Results for crystals of space group Immm that contain carbon (lattice parameter b and lattice parameter a)

What follows are calculated lattice parameter b and lattice parameter a for 10 crystals of space group Immm that contain carbon. I did the calculations in GPAW at the PBE level.

| crystal | b (Å) | a (Å) |
|---|---|---|
| Ta2NbV2C5 | 4.3830 | 3.0951 |
| Ti2TaC3 | 4.3918 | 3.1028 |
| TiNb2C3 | 4.4318 | 3.1367 |
| ZrTi2C3 | 4.4830 | 3.1596 |
| HfTa4C5 | 4.5134 | 3.1865 |
| HfTa2C3 | 4.5328 | 3.2014 |
| Hf2TaC3 | 4.5917 | 3.2440 |
| Zr2TiC3 | 4.6033 | 3.2470 |
| ZrHf2C3 | 4.6723 | 3.3041 |
| LiC | 4.8456 | 3.6311 |

Of all the crystals here, LiC has the largest lattice parameter a, 3.6311 Å, and Ta2NbV2C5 the smallest lattice parameter a, 3.0951 Å. Lattice parameter a and lattice parameter b put these crystals in precisely the same order.